**Table of formation energy and volume per atom for crystals of space group Amm2 that contain germanium**

This table gives formation energy and volume per atom for 7 crystals of space group Amm2 that contain germanium. They were computed in VASP at the LAK level.

```
crystal	formation energy (eV/atom)	volume per atom (Å³)
Ge5C3	0.9403	15.7
Si3Ge4Pb	0.1831	24.7
Ge4Sn3Pb	0.0842	31.6
W2Si3Ge	-0.0833	13.9
Ta2Si3Ge	-0.2049	15.2
Mo2Si3Ge	-0.2712	14.0
Li8SiGeO8	-2.3943	9.4
```

The volume per atom and the formation energy tend to rise together: a larger volume per atom usually goes with a higher formation energy. Ge4Sn3Pb and Ge5C3 go against this tendency. The volume per atom of Ge4Sn3Pb is larger (31.6 Å³ against 15.7 Å³), yet its formation energy is lower: 0.0842 eV/atom against 0.9403 eV/atom.